## Calculated minimum direct gap and formation energy of crystals that contain zirconium

We calculated the minimum direct gap and formation energy of 9 crystals that contain zirconium with RPBE in VASP. The results are collected in the table below. The column with the mean atomic mass was not calculated. It is obtained from the formula of each crystal.

| crystal | structure | mean atomic mass (u) | minimum direct gap (eV) | formation energy (eV/atom) |
|---|---|---|---|---|
| ZrSi2N4 | I-42d | 29 | 3.08 | -0.9464 |
| ZrSnO3 | cubic perovskite | 52 | 1.84 | -2.1827 |
| ZrHfSn2O6 | P4/mmm | 60 | 1.85 | -2.2303 |
| ZrHfGeSnO8 | I-4 | 49 | 3.22 | -2.3328 |
| ZrHfPb2O6 | P4/mmm | 78 | 2.38 | -2.3522 |
| ZrHfPb2O6 | R3m | 78 | 3.18 | -2.3934 |
| ZrHfTiGeO8 | I-4 | 43 | 3.39 | -2.7071 |
| ZrSiO4 | P-3m1 | 31 | 4.01 | -2.7790 |
| BaSrZr2O6 | Pmm2 | 50 | 3.53 | -3.1036 |

- ZrSiO4 has the largest minimum direct gap, 4.01 eV. ZrSnO3 has the smallest, 1.84 eV.
- In general, the minimum direct gap is smaller where the formation energy is higher, although there are exceptions.
- ZrSi2N4 and ZrHfSn2O6 do not follow this tendency. ZrSi2N4 has the higher formation energy (-0.9464 eV/atom against -2.2303 eV/atom), but its minimum direct gap is larger (3.08 eV against 1.85 eV).